Listed below are the surface energy and mean nearest-neighbour distance of 9 films with (010) faces, as obtained from calculations at the SevenNet-l3i5 level with SevenNet 0.13.0.

```
crystal       crystal structure    film  surface energy (J/m²)  mean nearest-neighbour distance (Å)
TiAl2(010)                 Cmmm  12.2 Å                   1.45                                2.730
VPt2(010)                  Immm   9.4 Å                   2.02                                2.673
NiPtGe2(010)             P2_1/m   3.6 Å                   0.65                                2.400
Co5NiRu(010)                 Cm   5.1 Å                   2.76                                2.315
NiPtSi2(010)             Pmc2_1  11.7 Å                   1.82                                2.307
CoNiB(010)                 Ima2   7.4 Å                   3.13                                2.065
FeCoB2(010)                Amm2   7.2 Å                   2.72                                1.950
TiTaO4(010)                Cmmm   6.8 Å                   0.52                                1.947
LaBO3(010)                 Pnma   7.6 Å                   1.10                                1.577
```

With a mean nearest-neighbour distance of 2.730 Å, TiAl2(010) stands at the top of the set. LaBO3(010) stands at the bottom, with 1.577 Å. Taken across the table, mean nearest-neighbour distance and surface energy vary without any evident pattern between them. For FeCoB2(010) the mean nearest-neighbour distance is 1.950 Å, for TiTaO4(010) it is 1.947 Å, practically the same. Their surface energy, however, is 2.72 J/m² and 0.52 J/m² respectively.